Below are band gap, mean nearest-neighbour distance and shear modulus for 8 crystals that contain fluorine. All numbers come from PBEsol+D3(BJ) calculations run in SIESTA.

\begin{tabular}{lrrrr}
\hline
crystal & structure & band gap (eV) & mean nearest-neighbour distance (Å) & shear modulus (GPa) \\
\hline
NaAgAu2F8 & I422 & 0.89 & 2.0395 & 17.2 \\
NaCdF3 & cubic perovskite & 2.58 & 2.3498 & 17.4 \\
HgF2 & fluorite & 1.15 & 2.3622 & 18.6 \\
LaAgF4 & R-3m & 2.37 & 2.3801 & 23.2 \\
RbLaF4 & R-3m & 6.51 & 2.4206 & 25.5 \\
MgF2 & fluorite & 6.29 & 2.1314 & 30.0 \\
SrF2 & fluorite & 7.09 & 2.4703 & 38.5 \\
CaF2 & fluorite & 7.42 & 2.3287 & 44.8 \\
\hline
\end{tabular}

Between NaAgAu2F8 (17.2 GPa) and CaF2 (44.8 GPa) lies the whole spread of shear modulus in this table. Crystals with a higher shear modulus mostly have a larger band gap as well, though not in every case.

Not every pair fits. HgF2 has 18.6 GPa for the shear modulus and NaCdF3 has 17.4 GPa, but the band gap of HgF2 (1.15 eV) is smaller than that of NaCdF3 (2.58 eV). Down one group of the periodic table the shear modulus changes direction along the way: MgF2 30.0 GPa, CaF2 44.8 GPa, SrF2 38.5 GPa.